Worked example: layer spacing and work function of sheets that contain germanium

In this exercise we look at 7 sheets that contain germanium. For each one, the layer spacing and work function were calculated with PBE+D3(BJ), using GPAW.

| crystal | form | layer spacing (Å) | work function (eV) |
|---|---|---|---|
| GeSe2 | turned 180°, Se over Se | 6.7371 | 5.508 |
| Al2GeI2 | turned 180°, I over I | 10.5571 | 4.490 |
| Ge2P2Te | turned 180°, P over P | 10.8760 | 4.875 |
| CrMoGe2Te6 | 2 layers | 6.5133 | 4.832 |
| Tl2GePbTe2 | parallel, Te over Tl | 12.2749 | 4.981 |
| CrWGe2Te6 | 2 layers | 6.4598 | 4.701 |
| GeSeS | 3 layers | 5.8582 | 5.686 |

If we sort by layer spacing, Tl2GePbTe2 comes out on top with 12.2749 Å and GeSeS ends up last with 5.8582 Å. Comparing layer spacing with work function, we find no clear relation between the two in this table.